Volume per atom and density of crystals that contain gallium

Calculations with PBE in VASP 6.6.1 supply the volume per atom and density of 9 crystals that contain gallium, which the following table sets side by side. One column, the mean atomic mass, stands apart: the formula determines it, not the calculations.

| crystal | mean atomic mass (u) | volume per atom (Å³) | density (g/cm³) |
|---|---|---|---|
| Dy3GaS2 (P-62m) | 104 | 25.1 | 6.8 |
| GaSb (P4/mmm) | 96 | 25.1 | 6.3 |
| Ga4AsN3 (Amm2) | 49 | 14.5 | 5.7 |
| Ga4SbAs3 (Amm2) | 78 | 25.3 | 5.1 |
| GaAs (wurtzite) | 72 | 23.8 | 5.1 |
| GaH (Cmcm) | 35 | 12.3 | 4.8 |
| GaAs (WC type) | 72 | 20.6 | 5.8 |
| Ga2InAs3 (P3m1) | 80 | 25.8 | 5.1 |
| SrLi2GaS4 (I-42m) | 37 | 21.3 | 2.9 |

Dy3GaS2 has the highest density in the table, 6.8 g/cm³, while SrLi2GaS4 has the lowest, 2.9 g/cm³. Where the density is higher, the mean atomic mass tends to be higher too. Compare GaAs (WC type) with Ga2InAs3. The density is higher for GaAs (WC type), 5.8 g/cm³ against 5.1 g/cm³, and still the mean atomic mass of GaAs (WC type) is lower: 72 u against 80 u. The heavier atoms of Ga2InAs3 would by themselves raise its density, but they take up more room: 25.8 Å³ per atom against 20.6 Å³ in GaAs (WC type). Since density is mean atomic mass over volume per atom, the larger volume makes Ga2InAs3 the less dense of the two. PBE usually gives volumes slightly larger than measured ones, and so densities that are slightly too low.